## Results for point defects in crystals that contain phosphorus: calculated change in volume per atom, substitution energy and distance to the site's neighbours

The 14 point defects in crystals that contain phosphorus considered here were each calculated with PET-OMat-S, using UPET, and their change in volume per atom, substitution energy and distance to the site's neighbours are collected in the table.

| crystal | crystal structure | defect | change in volume (%) | substitution energy (eV) | mean distance to neighbours (Å) |
|---|---|---|---|---|---|
| Zn2PN3 | Cmc2_1 | Sb-doped, cell of 36 atoms | 6.87 | 5.312 | 2.3434 |
| Na2Ge3P3 | C2/m | Ba-doped, cell of 32 atoms | 2.41 | −1.037 | 3.4970 |
| SrZn2P2 | P-3m1 | In-doped, cell of 30 atoms | 1.97 | 0.965 | 2.5877 |
| K4ZnAsP | R3m | Cs-doped, cell of 28 atoms | 1.93 | 0.164 | 3.8192 |
| Ga4In3P7 | Cm | Pb-doped, cell of 28 atoms | 1.19 | 1.357 | 2.6555 |
| AlInAsP | Pmm2 | Mg-doped, cell of 32 atoms | 1.16 | 0.333 | 2.5747 |
| GaInP2 | P3m1 | Pb-doped, cell of 36 atoms | 0.93 | 1.331 | 2.6353 |
| Ga3In3As5P | R3 | Pb-doped, cell of 48 atoms | 0.69 | 0.987 | 2.7224 |
| TiCrP | P-62m | Cu-doped, cell of 27 atoms | 0.54 | 0.910 | 2.6545 |
| MgSiP2 | I-42d | In-doped, cell of 40 atoms | 0.30 | 1.094 | 2.5974 |
| AlIn4P5 | R3m | Cd-doped, cell of 30 atoms | 0.08 | 0.788 | 2.5591 |
| Sc2BiP | P6_3/mmc | Sn-doped, cell of 32 atoms | −0.45 | 0.022 | 3.0808 |
| TaNb3As2P2 | Cm | W-doped, cell of 24 atoms | −0.88 | 1.381 | 2.5549 |
| ZnGaPS | R3m | N-doped, cell of 28 atoms | −3.28 | 2.023 | 1.9918 |

The highest substitution energy in the table belongs to Sb-doped Zn2PN3, with 5.312 eV. At the other end of the range lies Ba-doped Na2Ge3P3, with −1.037 eV. Crystals with a higher substitution energy tend to have a smaller distance to the site's neighbours, although the trend is not without exceptions. Pb-doped Ga4In3P7 and Cd-doped AlIn4P5 go against this tendency. Pb-doped Ga4In3P7 has the higher substitution energy of the two (1.357 eV against 0.788 eV). Yet its distance to the site's neighbours is larger: 2.6555 Å against 2.5591 Å. Another departure is seen for Pb-doped Ga3In3As5P relative to Mg-doped AlInAsP, where a higher substitution energy of 0.987 eV, against 0.333 eV, is accompanied by a distance to the site's neighbours that is larger (2.7224 Å as opposed to 2.5747 Å for Mg-doped AlInAsP). Crystals that contain zinc, 4 in number, show a mean substitution energy of 2.116 eV, while the others show 0.717 eV.